Values of minimum direct gap, effective hole mass and effective electron mass across crystals of three elements

For this entry we calculated the minimum direct gap, effective hole mass and effective electron mass of 11 crystals of three elements, using optB88-vdW as implemented in SIESTA. We list the mean atomic mass for reference only, since it comes from the formula and not from the calculations.

```
crystal	structure	minimum direct gap (eV)	hole mass (mₑ)	mean atomic mass (u)	electron mass (mₑ)
Ga2InN3	I-4m2	0.536	0.174	49	0.07
Zn6Se5S	Cm	1.238	0.245	68	0.10
Mg2Cd3O5	Imm2	0.588	1.526	47	0.17
AlGa2N3	I-4m2	2.320	0.460	35	0.20
InCu7O4	C2/m	0.780	1.339	52	0.27
ZnSiN2	Pna2_1	3.835	1.206	30	0.33
Sc3AlN4	Imm2	1.938	0.388	27	0.48
CaSO4	Cmcm	6.290	3.106	23	0.52
WMo3S8	P-6m2	1.478	0.798	61	0.69
Li3PS4	I-42m	2.621	1.288	23	1.03
ZrSnCl6	P-31m	2.461	0.741	53	2.02
```

Where the minimum direct gap is larger, the effective electron mass is usually larger too. For ZnSiN2 and WMo3S8 the rule breaks down. The minimum direct gap is 3.835 eV for ZnSiN2 and 1.478 eV for WMo3S8, while the effective electron mass is 0.33 mₑ for ZnSiN2 and 0.69 mₑ for WMo3S8, so the effective electron mass of ZnSiN2 is smaller.